**Computed values of density, volume per atom and formation energy for crystals of space group Pnma that contain silicon**

The table lists the density, volume per atom and formation energy of 9 crystals of space group Pnma that contain silicon, all calculated with SevenNet-0 in SevenNet 0.13.0.

```
crystal  density (g/cm³)  volume per atom (Å³)  formation energy (eV/atom)
Al2SiO5             3.14                 10.71                      -2.971
Ga2SiO5             4.38                 11.73                      -2.222
CoSi                6.13                 11.78                      -0.573
NiSi                5.91                 12.18                      -0.516
RhSi                7.77                 14.00                      -0.845
TiSi                4.22                 14.95                      -0.810
Pt2Si              15.27                 15.16                      -0.645
HfPdSi             10.62                 16.32                      -0.958
HfSi                9.97                 17.21                      -0.846
```

The density tended to follow the volume per atom. Crystals whose volume per atom was larger generally showed a higher density. One counterexample was TiSi, whose volume per atom of 14.95 Å³ was larger than that of CoSi, at 11.78 Å³. Its density, 4.22 g/cm³, was nevertheless lower than the 6.13 g/cm³ found for CoSi. The values for HfSi and Pt2Si did not follow the tendency either. The volume per atom was 17.21 Å³ for HfSi and 15.16 Å³ for Pt2Si, so it was larger for HfSi, and yet the density of HfSi, at 9.97 g/cm³, was lower than the 15.27 g/cm³ of Pt2Si. Densities were obtained by dividing the mean atomic mass, in u, by the volume per atom, in Å³, and multiplying by 1.6605 to convert to g/cm³. TiSi and Pt2Si had nearly the same volume per atom, 14.95 Å³ and 15.16 Å³, but clearly different densities, 4.22 g/cm³ and 15.27 g/cm³. No crystal in the table had a volume per atom above that of HfSi, which was 17.21 Å³, or below that of Al2SiO5, which was 10.71 Å³.